# Table of minimum direct gaps, crystals of space group Pnma that contain carbon

For 6 crystals of space group Pnma that contain carbon, the minimum direct gaps were calculated in VASP with PBEsol+D3(BJ). The results are tabulated here. Structures: relaxed with HSE06+D3 before these calculations. Mean atomic mass: from the formula, not computed.

```
crystal	minimum direct gap (eV)	mean atomic mass (u)
Te2C	1.2	89
Se2C	2.5	57
CS2	3.3	25
TeH4CN2	2.8	21
CO2	6.6	15
H4CN2O	5.2	8
```

A higher mean atomic mass mostly goes with a smaller minimum direct gap in this table. One case against the trend: for CS2 the mean atomic mass is 25 u and the minimum direct gap is 3.3 eV, for TeH4CN2 the mean atomic mass is 21 u and the minimum direct gap is 2.8 eV. The higher mean atomic mass here comes with the larger minimum direct gap. Range of the minimum direct gap: from 1.2 eV for Te2C to 6.6 eV for CO2.